**Transverse speed of sound, mean nearest-neighbour distance and Poisson's ratio: values for crystals of space group P4/mmm that contain ruthenium**

Listed here are 9 crystals of space group P4/mmm that contain ruthenium with their transverse speed of sound, mean nearest-neighbour distance and Poisson's ratio. The values were calculated with PET-MAD-S 1.6, using UPET 0.3.1.

```
crystal      transverse speed of sound (km/s)  mean nearest-neighbour distance (Å)  Poisson's ratio
Al2RhRu                                 3.835                               2.5817           0.2503
Al2PtRu                                 3.251                               2.6122           0.2574
Al5RuW2                                 3.064                               2.6802           0.2923
TiRu2Mo                                 2.711                               2.6443           0.3336
TaNbRu6                                 2.617                               2.7391           0.3405
TiTaRu2                                 2.568                               2.6984           0.2937
LaCd2Ru2B                               2.508                               2.4638           0.3116
TiTa2Nb2Ru5                             2.085                               2.7030           0.3709
Cu2RuMo                                 1.977                               2.5757           0.4012
```

As a rule, though not without exceptions, the crystals whose transverse speed of sound is higher have the lower Poisson's ratio. One exception is TiRu2Mo: its transverse speed of sound of 2.711 km/s is higher than the 2.568 km/s of TiTaRu2, but its Poisson's ratio, 0.3336, is higher than that of TiTaRu2, 0.2937.